# Density and mean nearest-neighbour distance for crystals that contain tantalum

Here are density and mean nearest-neighbour distance for 10 crystals that contain tantalum. The calculations used r2SCAN and were carried out in the unnamed code.

| crystal | density (g/cm³) | mean nearest-neighbour distance (Å) |
|---|---|---|
| TaNbO5 (Amm2) | 6.1 | 1.929 |
| TiTaN2 (P4/mmm) | 10.6 | 2.153 |
| TaW6Mo (R-3m) | 17.8 | 2.749 |
| Ta4Cu3 (P6/mmm) | 14.3 | 2.567 |
| TaCr3CN3 (P3m1) | 9.1 | 2.049 |
| TiTa3Si2 (Fmm2) | 11.3 | 2.586 |
| TaNbCo3Cu3 (P-6m2) | 10.8 | 2.520 |
| TaVSi2AsP (P4mm) | 7.4 | 2.528 |
| YScTa2O8 (P2) | 7.1 | 1.963 |
| TaNb6N7 (R-3) | 9.2 | 2.141 |

The density ranges from 6.1 g/cm³ for TaNbO5 to 17.8 g/cm³ for TaW6Mo. A larger mean nearest-neighbour distance tends to go with a higher density. Compare TaVSi2AsP with TiTaN2. The mean nearest-neighbour distance of TaVSi2AsP, 2.528 Å, is larger than the 2.153 Å of TiTaN2. The density of TaVSi2AsP, 7.4 g/cm³, is lower than the 10.6 g/cm³ of TiTaN2. This goes against the tendency.